Computed elastic constant C11, elastic constant C44 and mean nearest-neighbour distance of selected crystals of three elements

For 12 crystals of three elements, the elastic constant C11, elastic constant C44 and mean nearest-neighbour distance were calculated with PET-OMAD-S using UPET 0.3.1. The results are given in the table.

| crystal | C11 (GPa) | C44 (GPa) | mean nearest-neighbour distance (Å) |
|---|---|---|---|
| TaNbIr6 (P-6m2) | 571.4 | 150.6 | 2.721 |
| Mg2AsI (R3m) | 56.1 | 5.6 | 2.609 |
| GeSnPb2 (P-4m2) | 60.0 | 18.8 | 2.797 |
| Mg4CdS5 (R3m) | 80.4 | 15.5 | 2.453 |
| MgNi3B (Pm-3m) | 331.6 | 35.4 | 2.068 |
| TiTaN2 (P-6) | 439.7 | 164.5 | 2.030 |
| ZnHgSe2 (P3m1) | 77.6 | 17.6 | 2.496 |
| Na3LiI4 (P-43m) | 12.9 | 2.7 | 2.875 |
| In5As4P (R3m) | 96.5 | 22.3 | 2.608 |
| Li2PdH4 (I4/mmm) | 94.6 | 8.3 | 1.797 |
| CaTiO3 (cubic perovskite) | 355.0 | 94.4 | 2.079 |
| KHgBr3 (cubic perovskite) | 43.1 | 6.1 | 2.975 |

TiTaN2 has the highest elastic constant C44 of all entries, 164.5 GPa, while Na3LiI4 has the lowest elastic constant C44, 2.7 GPa. In general, the elastic constant C44 is higher where the elastic constant C11 is higher. Compared with GeSnPb2, Li2PdH4 has a higher elastic constant C11 (94.6 GPa against 60.0 GPa) and nevertheless a lower elastic constant C44 (8.3 GPa against 18.8 GPa).